### Maximum atomic spin moment and formation energy of crystals that contain platinum, calculated

This memo covers 9 crystals that contain platinum. For each, maximum atomic spin moment and formation energy were calculated with PBE, using SIESTA.

```
crystal       structure  max. spin moment of an atom (μB)  formation energy (eV/atom)
CoNi2Pt            P2/m                               1.8                       −0.03
NiPt2Rh            P3m1                               0.9                        0.04
Ni3Pt              P2/m                               0.7                        0.05
CoPtSeS           P-6m2                               1.1                       −0.03
CoNiPtRu           Pmmm                               1.7                        0.09
Mn2ZnPt          P4/mmm                               3.8                       −0.23
MnNi2Pt            P2/m                               3.6                       −0.16
Fe5Co4Ni3Pt2       P4mm                               2.8                       −0.05
Fe2Co2NiPt         P4mm                               2.9                       −0.08
```

Crystals with a larger maximum atomic spin moment mostly have a lower formation energy. Compare CoNiPtRu and NiPt2Rh. Maximum atomic spin moment: 1.7 μB and 0.9 μB. Formation energy: 0.09 eV/atom and 0.04 eV/atom. So CoNiPtRu has the larger maximum atomic spin moment but the higher formation energy. The formation energy of CoNiPtRu is the highest in the set (0.09 eV/atom). The formation energy of Mn2ZnPt is the lowest (−0.23 eV/atom).